Computed maximum zone-centre phonon frequency without LO shift, minimum optical phonon frequency and mean nearest-neighbour distance of selected crystals of four elements

9 crystals of four elements are listed below with their maximum zone-centre phonon frequency without LO shift, minimum optical phonon frequency and mean nearest-neighbour distance. All values were calculated with PET-OMat-S in UPET.

| crystal | max. phonon at Γ, no LO shift (cm⁻¹) | min. optical phonon at Γ (cm⁻¹) | mean nearest-neighbour distance (Å) |
|---|---|---|---|
| ZrTiTa2Si4 (Pmm2) | 386.8 | -54.8 | 2.613 |
| In2Co2AgAu (P-6m2) | 187.3 | -49.2 | 2.630 |
| LuFeBi2O6 (R3) | 621.4 | 74.8 | 2.128 |
| Ti3MoCN (Imm2) | 684.2 | 144.0 | 2.044 |
| BaCaAsI (Pmm2) | 222.0 | 24.2 | 3.003 |
| CaAlAgAs2 (Pmmm) | 235.6 | -121.4 | 2.728 |
| LaYSc2O6 (I-42m) | 754.5 | -213.5 | 2.139 |
| HfTaCN (P3m1) | 616.4 | 97.6 | 2.270 |
| Ni2Pd2PtSi3 (Pm) | 390.4 | 72.5 | 2.341 |

- BaCaAsI has the largest mean nearest-neighbour distance in the table (3.003 Å), and Ti3MoCN has the smallest mean nearest-neighbour distance (2.044 Å).
- Where the mean nearest-neighbour distance is larger, the maximum zone-centre phonon frequency without LO shift is usually lower.
- Compare BaCaAsI and In2Co2AgAu: mean nearest-neighbour distance 3.003 Å against 2.630 Å, maximum zone-centre phonon frequency without LO shift 222.0 cm⁻¹ against 187.3 cm⁻¹. Despite the larger mean nearest-neighbour distance, BaCaAsI has the higher maximum zone-centre phonon frequency without LO shift.

The table lists phonon frequencies, with imaginary ones written as negative numbers. A single imaginary frequency is enough to show that the structure is not stable in this form.